Calculated work function and density of states near the Fermi level of sheets that contain niobium

The table lists work function and density of states near the Fermi level for 9 sheets that contain niobium, all calculated with r2SCAN in the unnamed code. The crystal structures were relaxed beforehand with another method, PBE+D3(BJ).

```
crystal           form  work function (eV)  DOS within 0.2 eV of the Fermi level (states/eV per atom)
NbWMo2S8  single layer               5.976                                                       0.29
NbWS4         4 layers               6.127                                                       0.44
NbMoS4    single layer               6.176                                                       0.45
NbWTe4        4 layers               5.044                                                       0.45
NbS2          2 layers               5.482                                                       0.56
NbMoSe4       2 layers               5.673                                                       0.56
NbCoTe2   single layer               4.502                                                       0.70
NbSeS     single layer               5.915                                                       0.70
NbO2      single layer               7.202                                                       0.75
```

- Of the crystals in the table, NbO2 has the largest work function, 7.202 eV, and NbCoTe2 the smallest work function, 4.502 eV.
- No clear link between the work function and the density of states near the Fermi level can be seen here.
- The work function hardly separates NbWMo2S8 (5.976 eV) from NbSeS (5.915 eV). Their density of states near the Fermi level, however, does: 0.29 states/eV per atom for NbWMo2S8 and 0.70 states/eV per atom for NbSeS.